This page gathers density and volume per atom for 10 crystals of space group Pm-3m. None of these numbers are measured. They come from LDA calculations run in VASP. The mean atomic mass in the table is not a calculated result. It follows directly from the formula.

| crystal | density (g/cm³) | volume per atom (Å³) | mean atomic mass (u) |
|---|---|---|---|
| Pb4Te3Se | 8.51 | 31.5 | 161.32 |
| LaBi3Se4 | 8.07 | 27.8 | 135.22 |
| Y3MgN | 4.66 | 21.8 | 61.01 |
| Zr4C3N | 6.99 | 12.3 | 51.87 |
| Fe4C | 8.07 | 9.7 | 47.08 |
| K3ClO | 2.23 | 25.1 | 33.75 |
| Al4AsN3 | 4.34 | 10.7 | 28.11 |
| Si | 2.96 | 15.7 | 28.09 |
| KLi3F4 | 2.43 | 11.6 | 16.99 |
| Li3OF | 1.99 | 9.3 | 11.16 |

On the whole, a higher mean atomic mass goes with a larger volume per atom in this table. Expect some exceptions. Not every pair follows this. For Fe4C the mean atomic mass is 47.08 u and the volume per atom is 9.7 Å³. For Si they are 28.09 u and 15.7 Å³. So the higher mean atomic mass here comes with the smaller volume per atom.